The following table covers 6 crystals that contain nitrogen and gives their formation energy, volume per atom, Fermi velocity and density of states near the Fermi level as calculated with r2SCAN in the unnamed plane-wave code.

\begin{tabular}{lrrrrr}
\hline
crystal & structure & formation energy (eV/atom) & volume per atom (Å³) & mean Fermi velocity (×10⁵ m/s) & DOS within 0.2 eV of the Fermi level (states/eV per atom) \\
\hline
TiTaN2 & P-6m2 & -1.5650 & 10.07 & 3.824 & 0.438 \\
TiMoN2 & R-3m & -1.0899 & 9.74 & 5.379 & 0.513 \\
TiWN & R3m & -0.7766 & 12.07 & 4.086 & 0.557 \\
HfMoCN & P3m1 & -0.6983 & 11.16 & 3.571 & 0.361 \\
TaMoN2 & R-3m & -0.5541 & 10.42 & 5.503 & 0.645 \\
HfW2N & Cmmm & -0.3436 & 14.59 & 3.633 & 0.657 \\
\hline
\end{tabular}

A higher formation energy usually goes with a larger volume per atom in this set. TaMoN2 and TiWN go the other way. TaMoN2 has the higher formation energy, -0.5541 eV/atom against -0.7766 eV/atom, and still its volume per atom is smaller, 10.42 Å³ against 12.07 Å³.

The mean volume per atom is 10.44 Å³ over the 3 crystals that contain molybdenum and 12.24 Å³ over the others. At 14.59 Å³, the volume per atom of HfW2N is the largest in the set. TiMoN2 has the smallest, 9.74 Å³.